This table gives Young's modulus and transverse speed of sound for 14 crystals of space group Cm. They were computed in SevenNet at the SevenNet-0 level. Calculations of this kind do not show whether all of these crystals can be made. Some exist only on paper.

| crystal | Young's modulus (GPa) | transverse speed of sound (km/s) |
|---|---|---|
| Cu4SiGeTe6 | 24.08 | 1.2 |
| CaMg2CdTe4 | 24.32 | 1.5 |
| MnCdSeS | 32.59 | 1.6 |
| Al4GaB3Sb8 | 47.32 | 1.9 |
| Cu3Ag6Pd3Sn4 | 47.44 | 1.3 |
| MgZn2Cd3O6 | 77.85 | 2.2 |
| Mg5SnO6 | 88.40 | 3.1 |
| Y2HfGeO7 | 99.98 | 2.7 |
| Mg3Zn2CdO6 | 101.44 | 2.9 |
| BaSrIn2O5 | 105.11 | 2.6 |
| Y2Sc2ZrHfO10 | 138.33 | 3.3 |
| NiCu2Ir | 146.41 | 2.1 |
| Mg3Sc2Al3InO12 | 169.20 | 4.1 |
| YScAlInN4 | 232.24 | 4.0 |

At 4.1 km/s, the transverse speed of sound of Mg3Sc2Al3InO12 is the highest in the table. The lowest is that of Cu4SiGeTe6, at 1.2 km/s. Across the table, the Young's modulus tends to be higher in crystals whose transverse speed of sound is higher. Mg5SnO6 departs from this pattern relative to NiCu2Ir. Its transverse speed of sound is higher, 3.1 km/s against 2.1 km/s, while its Young's modulus is lower, 88.40 GPa against 146.41 GPa. Of the crystals, 3 contain scandium. Their mean transverse speed of sound is 3.8 km/s, compared with 2.1 km/s for the remainder.